Point defects in crystals that contain boron: maximum atomic spin moment, change in volume per atom, distance to the site's neighbours and gap between filled and empty levels

We ran PBEsol in VASP 6.6.1 on 11 point defects in crystals that contain boron. What came out is the maximum atomic spin moment, change in volume per atom, distance to the site's neighbours and gap between filled and empty levels you see in the table.

| crystal | crystal structure | defect | max. spin moment of an atom (μB) | change in volume (%) | mean distance to neighbours (Å) | gap between filled and empty levels (eV) |
|---|---|---|---|---|---|---|
| LiBO2 | I-42d | 25% Zn | 0.140 | 14.0 | 1.90 | 0.00 |
| CrBO3 | R-3c | 8.33% Cl | 3.215 | 9.0 | 1.83 | 0.18 |
| BPO4 | I-4 | 20% Zn | 0.113 | 8.8 | 1.88 | 0.05 |
| AlBN2 | P-4m2 | Pb-doped, cell of 32 atoms | 0.137 | 4.6 | 2.15 | 0.14 |
| KNa2BN2 | I4/mmm | Pb-doped, cell of 30 atoms | 0.184 | 4.3 | 2.66 | 0.00 |
| ScBO3 | R-3c | 25% Sn | 0.345 | 3.8 | 2.26 | 0.00 |
| FeBO3 | R-3c | In-doped, cell of 40 atoms | 3.901 | 2.8 | 2.14 | 0.62 |
| AlBO3 | R-3c | Si-doped, cell of 40 atoms | 0.312 | 2.4 | 1.65 | 0.84 |
| Ba2MgB2O6 | R-3m | 25% Si | 0.170 | 2.4 | 1.62 | 0.57 |
| B6PN5 | R3 | O-doped, cell of 48 atoms | 0.366 | 1.1 | 1.70 | 0.68 |
| Sr2BBrN2 | R-3m | O-doped, cell of 24 atoms | 0.221 | -3.6 | 2.95 | 0.00 |

Compare Pb-doped AlBN2 and In-doped FeBO3. The distance to the site's neighbours is almost the same, 2.15 Å and 2.14 Å. The gap between filled and empty levels isn't: 0.14 eV against 0.62 eV. The distance to the site's neighbours and the gap between filled and empty levels mostly pull in opposite directions. The crystals with the larger distance to the site's neighbours tend to have the smaller gap between filled and empty levels. But look at Pb-doped AlBN2 and LiBO2 with 25% Zn. Pb-doped AlBN2 has the larger distance to the site's neighbours, 2.15 Å against 1.90 Å. Yet its gap between filled and empty levels is larger: 0.14 eV against 0.00 eV. Put In-doped FeBO3 and CrBO3 with 8.33% Cl side by side as well. Distance to the site's neighbours: 2.14 Å for In-doped FeBO3, 1.83 Å for CrBO3 with 8.33% Cl. So In-doped FeBO3 is the one with the larger distance to the site's neighbours. Gap between filled and empty levels: 0.62 eV for In-doped FeBO3, 0.18 eV for CrBO3 with 8.33% Cl. Here the gap between filled and empty levels of In-doped FeBO3 is the larger one.